**Table of band gap, ionisation energy and electron affinity for films with (110) faces**

The table below lists the band gap, ionisation energy and electron affinity of 10 films with (110) faces. All values were calculated with HSE06@PBE in GPAW 26.7.0. Before these calculations, the structures had been relaxed with another method, PBEsol.

<table>
<tr><th>crystal</th><th>crystal structure</th><th>film</th><th>band gap (eV)</th><th>ionisation energy (eV)</th><th>electron affinity (eV)</th></tr>
<tr><td>LiF(110)</td><td>rock salt</td><td>21.3 Å</td><td>8.062</td><td>8.993</td><td>0.9</td></tr>
<tr><td>SnO2(110)</td><td>I4_1/amd</td><td>7.1 Å</td><td>3.148</td><td>8.127</td><td>5.0</td></tr>
<tr><td>BeTe(110)</td><td>zinc blende</td><td>13.9 Å</td><td>2.169</td><td>5.570</td><td>3.4</td></tr>
<tr><td>Si(110)</td><td>diamond</td><td>7.7 Å, H-capped</td><td>1.858</td><td>5.123</td><td>3.3</td></tr>
<tr><td>LiAgTe(110)</td><td>half-Heusler</td><td>6.9 Å</td><td>1.399</td><td>4.827</td><td>3.4</td></tr>
<tr><td>InP(110)</td><td>–</td><td>8 Å, P at the surface</td><td>1.932</td><td>5.614</td><td>3.7</td></tr>
<tr><td>InAlN2(110)</td><td>I-42d</td><td>6.6 Å</td><td>2.025</td><td>6.074</td><td>4.0</td></tr>
<tr><td>ZnSe(110)</td><td>zinc blende</td><td>10.0 Å</td><td>2.806</td><td>6.336</td><td>3.5</td></tr>
<tr><td>GaAs(110)</td><td>zinc blende</td><td>8.0 Å</td><td>1.578</td><td>5.314</td><td>3.7</td></tr>
<tr><td>CsF(110)</td><td>rock salt</td><td>8.4 Å</td><td>6.187</td><td>6.845</td><td>0.7</td></tr>
</table>

Broadly, the band gap follows the ionisation energy: a higher ionisation energy mostly goes with a larger band gap. One exception is SnO2(110). Its ionisation energy is higher than that of CsF(110) (8.127 eV against 6.845 eV), yet its band gap is smaller (3.148 eV against 6.187 eV). The band gap ranges from 1.399 eV for LiAgTe(110) to 8.062 eV for LiF(110).